# Crystals of space group P3m1 that contain sulfur: calculated mean nearest-neighbour distance, band gap and density

For 10 crystals of space group P3m1 that contain sulfur we calculated the mean nearest-neighbour distance, band gap and density with LDA, using CP2K 2026.2, and the results are collected in the table below. The column of mean atomic masses is derived from the formulas, not from the calculations.

| crystal | mean atomic mass (u) | mean nearest-neighbour distance (Å) | band gap (eV) | density (g/cm³) |
|---|---|---|---|---|
| Hg6Te2Se3S | 144 | 2.64 | 0.00 | 8.12 |
| CdHgTeS | 118 | 2.59 | 0.00 | 6.77 |
| ZnPb2SeS2 | 104 | 2.68 | 0.00 | 7.66 |
| Cd6Te2Se3S | 100 | 2.62 | 0.00 | 5.73 |
| TiMoTe3S | 93 | 2.61 | 0.00 | 6.61 |
| Zn6Te2Se3S | 76 | 2.42 | 0.33 | 5.49 |
| ZnCd7S8 | 69 | 2.47 | 0.96 | 4.86 |
| Sn2SeS3 | 69 | 2.58 | 0.53 | 5.10 |
| GaInS2 | 62 | 2.41 | 0.82 | 4.56 |
| Zn6SeS5 | 53 | 2.31 | 1.56 | 4.55 |

The mean band gap is 0.07 eV among the 5 crystals that contain tellurium and 0.77 eV among those that do not. There is a general tendency for the density to be lower where the band gap is larger. ZnCd7S8 and GaInS2 run against this tendency. Although the band gap of ZnCd7S8 is larger, 0.96 eV as against 0.82 eV, its density (4.86 g/cm³) is higher than that of GaInS2 (4.56 g/cm³).